What you see in the table are the degree of spin polarisation near the Fermi level, volume per atom and net spin moment per atom of 9 crystals of space group P-6m2 that contain germanium, calculated with PBE using VASP 6.6.1.

| crystal | degree of spin polarisation (%) | volume per atom (Å³) | net moment per atom (μB) |
|---|---|---|---|
| Ti2Co2SiGe | 51 | 13.738 | 0.44 |
| Fe2GeP | 37 | 12.768 | 0.62 |
| Fe3GeS4O | 47 | 17.037 | 1.24 |
| NdGaGe | 69 | 22.825 | 1.19 |
| Mn2CoCuGe2 | 16 | 12.858 | 1.01 |
| Mn3Cr3Ge2 | 3 | 12.151 | 0.50 |
| Co2Ni2SiGe | 18 | 11.296 | 0.12 |
| Co2PdIrGe2 | 38 | 13.704 | 0.38 |
| Co2PdPtGe2 | 42 | 13.992 | 0.43 |

The volume per atom is largest for NdGaGe (22.825 Å³) and smallest for Co2Ni2SiGe (11.296 Å³). Roughly speaking, the crystals that have the higher degree of spin polarisation near the Fermi level are also the ones with the larger volume per atom, though there are exceptions. Not every pair fits. For Ti2Co2SiGe the degree of spin polarisation near the Fermi level is 51 % and for Fe3GeS4O it is 47 %, so Ti2Co2SiGe is ahead there. Its volume per atom, however, is smaller: 13.738 Å³ for Ti2Co2SiGe, 17.037 Å³ for Fe3GeS4O.